Sheets that contain selenium: mean nearest-neighbour distance, energy above the bulk and layer spacing

For 10 sheets that contain selenium, we calculated the mean nearest-neighbour distance, energy above the bulk and layer spacing. The calculations used MACE-MPA-0+D3(BJ) and were carried out in MACE.

| crystal | form | mean nearest-neighbour distance (Å) | energy above the bulk (J/m²) | layer spacing (Å) |
|---|---|---|---|---|
| Sb4Te5Se | 2 layers | 3.00 | 0.478 | 9.8854 |
| ZrSeS | 4 layers | 2.60 | 0.450 | 5.9437 |
| Zr3HfSe8 | 3 layers | 2.68 | 0.450 | 6.0706 |
| Bi3SbTe5Se | 3 layers | 3.02 | 0.448 | 10.1064 |
| HfSeS | 3 layers | 2.58 | 0.439 | 5.8869 |
| BiSbTeSe2 | 2 layers | 2.91 | 0.395 | 9.6437 |
| Sn2Se3S | 2 layers | 2.66 | 0.380 | 5.9889 |
| ScSiSe3 | 2 layers | 2.37 | 0.358 | 6.7204 |
| GaSe | 4 layers | 2.45 | 0.341 | 8.0424 |
| Al2SeS | 3 layers | 2.38 | 0.184 | 8.1875 |

Bi3SbTe5Se has the largest mean nearest-neighbour distance in the table. The smallest belongs to ScSiSe3. As a rule, the energy above the bulk is higher where the mean nearest-neighbour distance is larger. BiSbTeSe2 and ZrSeS go against this tendency. BiSbTeSe2 has the larger mean nearest-neighbour distance, 2.91 Å against 2.60 Å. Yet its energy above the bulk is lower, 0.395 J/m² against 0.450 J/m². By mean nearest-neighbour distance, ScSiSe3 and Al2SeS are close to twins, at 2.37 Å and 2.38 Å. By energy above the bulk, they are clearly apart, at 0.358 J/m² and 0.184 J/m².